Below are 11 crystals of two elements with their Fermi velocity, density of states near the Fermi level and mean nearest-neighbour distance. All values are calculated: LDA, run in SIESTA 5.4.2.

```
crystal  structure  mean Fermi velocity (×10⁵ m/s)  DOS within 0.2 eV of the Fermi level (states/eV per atom)  mean nearest-neighbour distance (Å)
AgAu          Pmmn                           11.82                                                       0.24                                 2.83
TiPt     CsCl type                            4.17                                                       1.33                                 2.70
NbAs     NiAs type                            2.65                                                       0.51                                 2.61
TiP      rock salt                            5.38                                                       0.60                                 2.45
TiAl       WC type                            3.03                                                       1.19                                 2.81
Ti3W          P2/m                            2.37                                                       1.41                                 2.66
NiRu2        P-3m1                            3.70                                                       1.37                                 2.57
MoAs        I4_1md                            3.37                                                       0.71                                 2.53
SnPb          P2/c                            9.72                                                       0.57                                 3.04
GeS        WC type                            7.34                                                       0.31                                 2.69
TaGe          R-3m                            5.18                                                       0.69                                 2.67
```

A higher Fermi velocity tends to go with a lower density of states near the Fermi level, though not in every case. TiPt and NbAs go against this. TiPt has the higher Fermi velocity (4.17 ×10⁵ m/s against 2.65 ×10⁵ m/s), yet its density of states near the Fermi level is higher: 1.33 states/eV per atom against 0.51 states/eV per atom. I see one more departure in NiRu2 and TiAl. Although NiRu2 has the higher Fermi velocity at 3.70 ×10⁵ m/s (TiAl: 3.03 ×10⁵ m/s), the density of states near the Fermi level of NiRu2 is higher, at 1.37 states/eV per atom compared with 1.19 states/eV per atom for TiAl. AgAu has the highest Fermi velocity in the table, 11.82 ×10⁵ m/s. Ti3W has the lowest, 2.37 ×10⁵ m/s.